# Bulk modulus, volume per atom and density of states near the Fermi level across crystals of two elements

Calculations with PBE in VASP 6.6.1 gave the bulk modulus, volume per atom and density of states near the Fermi level listed here. The table holds 9 crystals of two elements. Mean atomic mass comes from the formula alone. No calculation is needed.

```
crystal    structure  mean atomic mass (u)  bulk modulus (GPa)  volume per atom (Å³)  DOS within 0.2 eV of the Fermi level (states/eV per atom)
TaAs       rock salt                 127.9              156.30                18.296                                                      0.828
WN           WC type                  98.9              375.67                10.374                                                      0.529
HfAg3     Cu3Au type                 125.5              102.78                19.036                                                      1.167
Al2Ni         I4/mmm                  37.6              124.32                13.515                                                      0.271
ZrRh       CsCl type                  97.1              164.57                17.907                                                      0.968
HfB        rock salt                  94.7              172.99                14.132                                                      0.555
AlGa            Aem2                  48.4               57.78                20.040                                                      0.167
ZrSi       rock salt                  59.7              113.76                19.652                                                      0.250
LaMg2    cubic Laves                  62.5               36.36                28.189                                                      0.954
```

Sort the crystals by density of states near the Fermi level. The mean atomic mass then mostly rises along the list. So a higher density of states near the Fermi level tends to go with a higher mean atomic mass. Compare LaMg2 with WN. LaMg2 has the higher density of states near the Fermi level: 0.954 states/eV per atom against 0.529 states/eV per atom. Its mean atomic mass is lower, though: 62.5 u against 98.9 u. Compare also ZrRh with TaAs. The density of states near the Fermi level is higher for ZrRh (0.968 states/eV per atom) than for TaAs (0.828 states/eV per atom). The mean atomic mass of ZrRh (97.1 u) is nevertheless lower than that of TaAs (127.9 u). The density of states near the Fermi level ranges from 0.167 states/eV per atom for AlGa to 1.167 states/eV per atom for HfAg3.